This table holds the density of states near the Fermi level, density and maximum zone-centre phonon frequency without LO shift for 14 crystals that contain molybdenum. None of it is measured: the numbers were computed with PBEsol, using VASP 6.6.1.

```
crystal	structure	DOS within 0.2 eV of the Fermi level (states/eV per atom)	density (g/cm³)	max. phonon at Γ, no LO shift (cm⁻¹)
VMoC2	R-3m	0.54	7.5	713
Tl4MoS4	P-43m	0.60	7.2	379
AgMo	P2_1/m	0.53	10.6	228
Ta2WMo	Immm	0.69	16.2	231
NbMoC2	P4/mmm	0.45	8.4	598
W2Mo	CdI2 type	0.50	16.4	231
TaNbMo2	P2/m	0.64	11.8	243
AlMoB	Cmcm	0.23	6.4	777
Nb2Mo	CdI2 type	0.85	9.4	211
TaMoCN	P4/mmm	0.61	12.1	570
MoSiO4	Cmmm	0.33	5.6	878
TiMo3	Cmmm	0.87	9.1	260
Ga2Mo3	P4/mbm	0.75	9.5	332
CoNiIrMo	Pmmm	1.09	13.6	241
```

Where the density is higher, the maximum zone-centre phonon frequency without LO shift is usually lower. An exception to watch for is TaMoCN. Its density of 12.1 g/cm³ is above the 9.4 g/cm³ of Nb2Mo, and still its maximum zone-centre phonon frequency without LO shift (570 cm⁻¹) is higher than that of Nb2Mo (211 cm⁻¹). Of all the entries, MoSiO4 has the highest maximum zone-centre phonon frequency without LO shift, at 878 cm⁻¹, and Nb2Mo has the lowest, at 211 cm⁻¹. For the 3 entries that contain carbon, the mean maximum zone-centre phonon frequency without LO shift comes to 627 cm⁻¹. For all other entries it is 365 cm⁻¹.